The following 9 crystals of three elements were calculated with mBJ in VASP, and the table reports their band gaps. Before these calculations, all structures were relaxed with LDA. The mean atomic mass column follows from the formula of each crystal and is included for reference.

\begin{tabular}{lrr}
\hline
crystal & band gap (eV) & mean atomic mass (u) \\
\hline
NaNO3 (R-3c) & 5.391 & 17 \\
ScAlN2 (C2/m) & 1.831 & 25 \\
LiGaO2 (Pna2\_1) & 5.718 & 27 \\
RbZnF3 (cubic perovskite) & 6.778 & 42 \\
BaTiO3 (cubic perovskite) & 2.762 & 47 \\
Zn4CdS5 (I-4m2) & 3.456 & 53 \\
ScTlO2 (R-3m) & 1.296 & 70 \\
Ga3InAs4 (P-4m2) & 1.342 & 78 \\
TaVSe5 (Pm) & 0.000 & 90 \\
\hline
\end{tabular}

- Among the crystals listed, RbZnF3 has the largest band gap, at 6.778 eV, while TaVSe5 has the smallest, at 0.000 eV.
- Taken as a whole, the entries with a larger band gap show a lower mean atomic mass in most cases.
- One departure concerns RbZnF3 and NaNO3. The band gap is 6.778 eV for RbZnF3 and 5.391 eV for NaNO3, while the mean atomic mass is 42 u and 17 u respectively, so the mean atomic mass of RbZnF3 is higher despite the larger band gap.